Take 10 crystals of space group P4/mmm that contain oxygen. Their effective electron mass, density and mean nearest-neighbour distance were worked out with PBE+U in the unnamed code, and that is what the table shows. The mean atomic mass isn't a result of the calculations. It follows directly from the formula.

| crystal | electron mass (mₑ) | density (g/cm³) | mean atomic mass (u) | mean nearest-neighbour distance (Å) |
|---|---|---|---|---|
| Sr2TiSnO6 | 0.32 | 5.6 | 43.8 | 2.1503 |
| Sr2ZrSnO6 | 0.32 | 5.6 | 48.1 | 2.2286 |
| Ba2ZrTiO6 | 0.69 | 6.0 | 51.0 | 2.2026 |
| Ba2TiSnO6 | 0.39 | 6.5 | 53.7 | 2.1926 |
| Sr2ZrHfO6 | 0.52 | 6.2 | 54.1 | 2.2500 |
| Ba2HfTiO6 | 0.74 | 7.1 | 59.7 | 2.1961 |
| Ba2TiPbO6 | 0.29 | 7.1 | 62.6 | 2.2072 |
| ZrTi2Pb3O9 | 0.98 | 7.9 | 63.5 | 2.1555 |
| Ti2SnPb3O9 | 0.94 | 8.3 | 65.3 | 2.1544 |
| HfTi2Pb3O9 | 0.97 | 8.7 | 69.3 | 2.1555 |

Averaged over the 4 crystals that contain lead, the density is 8.0 g/cm³. For the remaining ones it is 6.2 g/cm³. Looking across the table, a higher density tends to come with a higher mean atomic mass. Compare Ba2TiSnO6 with Sr2ZrHfO6. The density is higher for Ba2TiSnO6 (6.5 g/cm³ against 6.2 g/cm³), but the mean atomic mass of Ba2TiSnO6 is lower (53.7 u against 54.1 u). The volume per atom explains it: 14.41 Å³ for Sr2ZrHfO6 against 13.79 Å³ for Ba2TiSnO6. That outweighs the heavier atoms of Sr2ZrHfO6, so Sr2ZrHfO6 ends up less dense.